For 11 crystals of space group C2, the volume per atom, bulk modulus and formation energy were calculated with SevenNet-l3i5, using SevenNet 0.13.0. The results are given in the table below.

```
crystal      volume per atom (Å³)  bulk modulus (GPa)  formation energy (eV/atom)
In2CdTe2Se2                34.057               21.70                      −0.487
Cd2Si2Sb3As                29.627               42.95                       0.033
B3SbO6                     11.772               49.44                      −2.150
Na4IrRuO6                  11.741               92.75                      −1.257
ZnCrSi                     13.224              122.62                      −0.010
ScInSi2O7                  12.140              152.74                      −2.700
YAlSi2O7                   11.264              153.45                      −3.013
YSc4InN6                   12.383              179.81                      −1.512
YSc4GaN6                   11.898              194.22                      −1.544
YSc4AlN6                   11.693              197.67                      −1.690
ZrHfN2                     11.954              253.37                      −1.762
```

The formation energy and the volume per atom mostly move in the same direction. A crystal with a higher formation energy usually also has a larger volume per atom. One exception: Na4IrRuO6 has a higher formation energy than ScInSi2O7 (−1.257 eV/atom against −2.700 eV/atom), while the volume per atom of Na4IrRuO6 is smaller (11.741 Å³ against 12.140 Å³). In the comparison of YSc4AlN6 with B3SbO6, the tendency is broken as well. The formation energy is −1.690 eV/atom for YSc4AlN6 and −2.150 eV/atom for B3SbO6, so YSc4AlN6 has the higher formation energy. The volume per atom of YSc4AlN6 is still smaller, with 11.693 Å³ against 11.772 Å³. For YSc4AlN6 −1.690 eV/atom, YSc4GaN6 −1.544 eV/atom, YSc4InN6 −1.512 eV/atom, where a single element moves down its group, the formation energy goes up at each step. Of the crystals in the table, Cd2Si2Sb3As has the highest formation energy, at 0.033 eV/atom, and YAlSi2O7 has the lowest, at −3.013 eV/atom. The 4 crystals that contain oxygen have a mean formation energy of −2.280 eV/atom. For the others, the mean is −0.996 eV/atom.